# Fermi velocity, density and degree of spin polarisation near the Fermi level in a set of crystals that contain selenium

This table covers 11 crystals that contain selenium. For each crystal it gives the Fermi velocity, density and degree of spin polarisation near the Fermi level. The values come from calculations with PBE, run in Quantum ESPRESSO 7.5.

\begin{tabular}{lrrrr}
\hline
crystal & structure & mean Fermi velocity (×10⁵ m/s) & density (g/cm³) & degree of spin polarisation (\%) \\
\hline
CrSe & zinc blende & 4.2 & 4.4 & 100 \\
CrSe & wurtzite & 3.0 & 4.4 & 100 \\
MnCuSe2 & R-3m & 6.8 & 6.4 & 94 \\
Cr2TeSe & P-6m2 & 3.3 & 6.0 & 57 \\
VSe & NiAs type & 2.7 & 6.0 & 52 \\
MnCrSe2 & P4/mmm & 5.5 & 5.7 & 38 \\
MnCoTeSe & P3m1 & 2.9 & 7.1 & 33 \\
V2SeS & P-6m2 & 2.0 & 5.5 & 32 \\
CdNiSe2 & R3m & 3.1 & 5.7 & 31 \\
Mn2TeSe & P-6m2 & 3.6 & 6.2 & 8 \\
MnSe & rock salt & 5.2 & 5.7 & 1 \\
\hline
\end{tabular}

No clear link between the density and the degree of spin polarisation near the Fermi level appears in this table. Of the crystals in the table, 4 contain chromium. For these, the degree of spin polarisation near the Fermi level averages 74 %. For the rest, it averages 36 %.